For 11 films with (110) faces, the electron affinity, ionisation energy and minimum direct gap were calculated in SIESTA with WC. The results are tabulated here.

| crystal | crystal structure | film | electron affinity (eV) | ionisation energy (eV) | minimum direct gap (eV) |
|---|---|---|---|---|---|
| CuInS2(110) | I-42d | 3.9 Å | 4.05 | 5.394 | 1.342 |
| CdS(110) | zinc blende | 8.3 Å | 4.11 | 5.962 | 1.847 |
| SnS(110) | Pnma | 3.8 Å | 4.19 | 5.083 | 1.007 |
| YVO4(110) | I4_1/amd | 10.1 Å | 4.63 | 7.336 | 2.709 |
| SnS2(110) | I-42d | 11.7 Å | 4.99 | 6.343 | 1.350 |
| GaBi(110) | zinc blende | 4.6 Å | 3.56 | 4.253 | 1.096 |
| Sn(110) | diamond | 4.7 Å, H-capped | 3.47 | 4.881 | 1.595 |
| LiZnP(110) | half-Heusler | 18.3 Å | 2.89 | 4.000 | 1.382 |
| SrTe(110) | rock salt | 11.9 Å | 2.15 | 3.702 | 1.550 |
| GaAs(110) | zinc blende | 8.0 Å | 3.86 | 4.901 | 1.336 |
| GaCuSe2(110) | I-42d | 9.9 Å | 4.07 | 5.209 | 1.143 |

SrTe(110) sits at the bottom in electron affinity with 2.15 eV. SnS2(110) sits at the top with 4.99 eV. A higher ionisation energy mostly goes with a larger electron affinity in this table. One case against the trend: for CuInS2(110) the ionisation energy is 5.394 eV and the electron affinity is 4.05 eV, for SnS(110) the ionisation energy is 5.083 eV and the electron affinity is 4.19 eV. The higher ionisation energy here comes with the smaller electron affinity.